The table lists the density and volume per atom of 14 crystals with the cubic perovskite structure that contain oxygen, calculated with PBEsol in VASP. The mean atomic mass is not a result of the calculations. It follows directly from the formula.

```
crystal  mean atomic mass (u)  density (g/cm³)  volume per atom (Å³)
YBO3                    29.54            6.001                 8.175
CaGeO3                  32.14            5.101                10.464
ErVO3                   53.24            8.254                10.710
YCrO3                   37.78            5.837                10.747
LaNiO3                  49.12            7.544                10.812
GdTiO3                  50.62            7.291                11.529
BaCrO3                  47.46            6.726                11.719
BaIrO3                  75.51            9.706                12.919
CsMoO3                  55.37            7.030                13.079
CaHfO3                  53.31            6.604                13.406
ZrGeO3                  42.37            5.138                13.692
CsTaO3                  72.37            8.735                13.757
CsSbO3                  60.53            7.103                14.152
LaYO3                   55.16            5.895                15.539
```

A higher mean atomic mass mostly goes with a larger volume per atom in this table. The tendency does not hold for ErVO3 and ZrGeO3: ErVO3 has the higher mean atomic mass, 53.24 u against 42.37 u, but a smaller volume per atom, 10.710 Å³ against 13.692 Å³. Looking at the volume per atom column, the largest value belongs to LaYO3 (15.539 Å³) and the smallest to YBO3 (8.175 Å³).